Listed below are the elastic constant C33, lattice parameter c and Poisson's ratio of 6 crystals of space group P6_3cm. All values were obtained from calculations with r2SCAN in the unnamed code.

```
crystal  C33 (GPa)  c (Å)  Poisson's ratio
Li8GeO6      148.2  10.67           0.2172
Li8TiO6      136.5  10.72           0.2269
Li8SnO6      131.8  10.75           0.2467
LuGaO3       341.1  11.61           0.2966
ScGaO3       324.8  11.51           0.2981
YGaO3        317.5  11.62           0.3002
```

A larger lattice parameter c tends to go with a higher Poisson's ratio in this table. This does not hold for LuGaO3 and ScGaO3. The lattice parameter c of LuGaO3 is larger (11.61 Å against 11.51 Å), but its Poisson's ratio is lower (0.2966 against 0.2981). The mean Poisson's ratio is 0.2983 among the 3 crystals that contain gallium and 0.2303 among those that do not.